We ran r2SCAN calculations in VASP for 6 sheets that contain selenium. The table shows the resulting ionisation energy, band gap and electron affinity. All crystal structures had been relaxed with PBE+D3(BJ) before these calculations.

```json
[
  {"crystal": "GaSe", "form": "parallel, Se over a hollow", "ionisation energy (eV)": 5.718, "band gap (eV)": 1.94, "electron affinity (eV)": 3.8},
  {"crystal": "Bi2Te2Se", "form": "parallel, Te over Se", "ionisation energy (eV)": 5.208, "band gap (eV)": 0.71, "electron affinity (eV)": 4.5},
  {"crystal": "HfSe2", "form": "single layer", "ionisation energy (eV)": 5.811, "band gap (eV)": 0.85, "electron affinity (eV)": 5.0},
  {"crystal": "ZrSe2", "form": "2 layers", "ionisation energy (eV)": 5.832, "band gap (eV)": 0.58, "electron affinity (eV)": 5.3},
  {"crystal": "Bi2Se3", "form": "single layer", "ionisation energy (eV)": 6.198, "band gap (eV)": 1.27, "electron affinity (eV)": 4.9},
  {"crystal": "MoSe2", "form": "turned 180°, Se over Mo", "ionisation energy (eV)": 5.248, "band gap (eV)": 1.23, "electron affinity (eV)": 4.0}
]
```

In most cases, the crystal with the larger electron affinity has the smaller band gap. The trend fails for HfSe2 and Bi2Te2Se. HfSe2 has the larger electron affinity of the two, 5.0 eV against 4.5 eV. Still, its band gap is larger, at 0.85 eV against 0.71 eV. Across the table, the band gap ranges from 0.58 eV for ZrSe2 to 1.94 eV for GaSe.